This table gives calculated minimum direct gaps for 17 crystals of space group P-4m2 that contain oxygen. The method is HSEsol, and the calculations were done in VASP. The crystal structures were relaxed beforehand with PBEsol. The mean atomic mass is not a calculated result. It follows from the chemical formula.

| crystal | mean atomic mass (u) | minimum direct gap (eV) |
|---|---|---|
| LaNbO4 | 49.3 | 3.358 |
| ZrHfSi2O8 | 37.8 | 5.162 |
| Li4Ti2SiGeO10 | 21.3 | 5.646 |
| ZrHfSn2O8 | 52.9 | 4.882 |
| TaAlO4 | 45.3 | 4.479 |
| Li4Hf2SiGeO10 | 35.9 | 6.491 |
| MgHgO2 | 64.2 | 1.144 |
| ZnCdO2 | 52.4 | 1.340 |
| NbAlO4 | 30.6 | 3.543 |
| ZrHfGe2O8 | 45.2 | 4.906 |
| ZrHfTi2O8 | 41.1 | 3.868 |
| LaTaO4 | 64.0 | 3.932 |
| YTaO4 | 55.6 | 4.223 |
| ZrTiO4 | 33.8 | 3.907 |
| MgZnO2 | 30.4 | 3.570 |
| Al2O3 | 20.4 | 1.749 |
| ScTaO4 | 48.3 | 4.337 |

Sorted by minimum direct gap, the crystals show no orderly pattern in their mean atomic masses. LaTaO4 and ZrTiO4 have nearly the same minimum direct gap, 3.932 eV and 3.907 eV, but clearly different mean atomic masses: 64.0 u and 33.8 u. Taken as a group, the 3 crystals that contain silicon have a mean minimum direct gap of 5.766 eV. The remaining crystals have a mean of 3.517 eV. The minimum direct gap is largest for Li4Hf2SiGeO10, at 6.491 eV, and smallest for MgHgO2, at 1.144 eV.